Using GPAW with LDA, I calculated the Fermi velocities of 11 crystals that contain rhodium, and these are the values. All structures come from an earlier relaxation with r2SCAN. I list the mean atomic mass for reference. It comes from the formula, not from the calculations.

```json
[
  {"crystal": "AlRh", "structure": "CsCl type", "mean atomic mass (u)": 64.9, "mean Fermi velocity (×10⁵ m/s)": 5.6},
  {"crystal": "Rh2Ir", "structure": "Immm", "mean atomic mass (u)": 132.7, "mean Fermi velocity (×10⁵ m/s)": 5.0},
  {"crystal": "VRh2Sn", "structure": "I4/mmm", "mean atomic mass (u)": 93.9, "mean Fermi velocity (×10⁵ m/s)": 2.1},
  {"crystal": "Al2RhIr", "structure": "P4/mmm", "mean atomic mass (u)": 87.3, "mean Fermi velocity (×10⁵ m/s)": 4.5},
  {"crystal": "Al2CuRh", "structure": "P4mm", "mean atomic mass (u)": 55.1, "mean Fermi velocity (×10⁵ m/s)": 4.9},
  {"crystal": "Rh2Ru", "structure": "Immm", "mean atomic mass (u)": 102.3, "mean Fermi velocity (×10⁵ m/s)": 5.0},
  {"crystal": "NiPt2Rh", "structure": "P3m1", "mean atomic mass (u)": 137.9, "mean Fermi velocity (×10⁵ m/s)": 2.6},
  {"crystal": "TaCo2Rh", "structure": "P4/mmm", "mean atomic mass (u)": 100.4, "mean Fermi velocity (×10⁵ m/s)": 3.0},
  {"crystal": "NiRh2", "structure": "Immm", "mean atomic mass (u)": 88.2, "mean Fermi velocity (×10⁵ m/s)": 2.7},
  {"crystal": "RhRu3", "structure": "Pmm2", "mean atomic mass (u)": 101.5, "mean Fermi velocity (×10⁵ m/s)": 5.1},
  {"crystal": "PdRh2", "structure": "Immm", "mean atomic mass (u)": 104.1, "mean Fermi velocity (×10⁵ m/s)": 3.1}
]
```

The Fermi velocity ranges from 2.1 ×10⁵ m/s for VRh2Sn to 5.6 ×10⁵ m/s for AlRh. The mean atomic mass and the Fermi velocity do not appear to be related in any clear way here.